For 9 crystals that contain hafnium the table gives band gaps. The numbers were calculated with PBEsol+U, run in SIESTA. We used structures already relaxed with r2SCAN and did not relax them again. No calculation is needed for the mean atomic mass, since the formula fixes it.

```
crystal,structure,mean atomic mass (u),band gap (eV)
Mg4HfTiO8,P222_1,32.3,3.91
Ca3HfTiO7,I4mm,38.2,2.21
Sr3HfTi2O9,P4/mmm,45.4,2.07
HfTiGe2O6,I4mm,46.8,1.45
Hf2TiGeO8,Cm,50.5,3.23
Sr3HfSn2O9,P4/mmm,54.9,1.73
Ba3HfTi2O9,Cmmm,55.3,2.35
HfTiSn2O6,I4mm,56.0,1.35
HfTiS4,P2_1/m,59.1,0.81
```

As the band gap goes up, the mean atomic mass mostly goes down. The trend fails for Ba3HfTi2O9 and HfTiGe2O6. Ba3HfTi2O9 leads in band gap, 2.35 eV to 1.45 eV, and yet its mean atomic mass of 55.3 u is higher than the 46.8 u of HfTiGe2O6. Hf2TiGeO8 and Ca3HfTiO7 likewise go against the tendency. Although Hf2TiGeO8 has a larger band gap than Ca3HfTiO7 (3.23 eV and 2.21 eV), the mean atomic mass of Hf2TiGeO8 is higher (50.5 u and 38.2 u). The largest band gap belongs to Mg4HfTiO8, at 3.91 eV, and the smallest band gap to HfTiS4, at 0.81 eV.